Data memo: formation energy, maximum atomic spin moment and band gap on the k-point mesh of crystals of four elements

Calculations with PBE+U in VASP gave the formation energy, maximum atomic spin moment and band gap on the k-point mesh shown below for 10 crystals of four elements. A gap below 0.1 eV counts as zero.

| crystal | structure | formation energy (eV/atom) | max. spin moment of an atom (μB) | gap on the k-point mesh (eV) |
|---|---|---|---|---|
| Gd4Sc5Ag5Ge8 | Immm | −0.57 | 6.98 | 0.00 |
| RbFeCuO2 | C2/m | −1.14 | 3.67 | 0.94 |
| MgZnFe10O16 | Cm | −1.79 | 4.30 | 1.73 |
| Cr2Fe2Sb2O9 | P2_1/c | −1.95 | 4.20 | 2.37 |
| V2MnIn3O9 | Ama2 | −2.15 | 4.54 | 1.07 |
| Sr2LaCo3O7 | P2 | −2.33 | 2.54 | 0.00 |
| Sr3VPdO6 | R-3c | −2.43 | 2.52 | 0.35 |
| NaYV3O8 | P3m1 | −2.62 | 1.04 | 1.38 |
| Ba3TiMn2O9 | Cmm2 | −2.77 | 3.30 | 0.00 |
| Ca2ZrVO6 | P-1 | −3.32 | 0.99 | 1.52 |

- The extremes of formation energy are −0.57 eV/atom for Gd4Sc5Ag5Ge8 and −3.32 eV/atom for Ca2ZrVO6.
- Most crystals with a higher formation energy also show a larger maximum atomic spin moment.
- The tendency does not hold for RbFeCuO2 and V2MnIn3O9. Although RbFeCuO2 has the higher formation energy, −1.14 eV/atom against −2.15 eV/atom, its maximum atomic spin moment of 3.67 μB is smaller than the 4.54 μB of V2MnIn3O9.